Calculated density of states near the Fermi level and maximum shift of a host atom of hydrogen interstitials

Listed below are 17 hydrogen interstitials together with their density of states near the Fermi level and maximum shift of a host atom. Each value is the result of an r2SCAN calculation performed in VASP.

```
crystal     crystal structure                            defect  DOS within 0.4 eV of the Fermi level (states/eV per atom)  max. shift of a host atom (Å)
Ti                        hcp  H interstitial, cell of 37 atoms                                                       1.06                           0.04
Nb3Pb                   Pm-3n  H interstitial, cell of 33 atoms                                                       1.01                           0.11
TiWMoC2                   R3m  H interstitial, cell of 36 atoms                                                       0.54                           0.09
TaMoC2                  P-6m2  H interstitial, cell of 37 atoms                                                       0.46                           0.06
IrO2                   rutile  H interstitial, cell of 25 atoms                                                       0.44                           0.29
Mg                        hcp  H interstitial, cell of 37 atoms                                                       0.34                           0.07
ZrNb3C2N2                P3m1  H interstitial, cell of 33 atoms                                                       0.34                           0.05
SnAs                rock salt  H interstitial, cell of 33 atoms                                                       0.32                           0.32
TaC                 rock salt  H interstitial, cell of 33 atoms                                                       0.28                           0.17
ZrN                 NiAs type  H interstitial, cell of 37 atoms                                                       0.24                           0.05
ZrTaNb2N4               P-6m2  H interstitial, cell of 33 atoms                                                       0.24                           0.03
MnB2                   P6/mmm  H interstitial, cell of 25 atoms                                                       0.23                           0.04
HfH2                   I4/mmm  H interstitial, cell of 49 atoms                                                       0.19                           0.04
Ge5C                     P3m1  H interstitial, cell of 25 atoms                                                       0.14                           0.75
HfTiC2                   R-3m  H interstitial, cell of 29 atoms                                                       0.14                           0.10
Si4GeSn3                P-43m  H interstitial, cell of 33 atoms                                                       0.13                           0.48
Si4GeSn2C5               P3m1  H interstitial, cell of 37 atoms                                                       0.07                           0.19
```

In this table, the density of states near the Fermi level shows no clear dependence on the maximum shift of a host atom. Averaged over the 3 crystals that contain germanium, the maximum shift of a host atom is 0.47 Å. For the others, the average is 0.10 Å.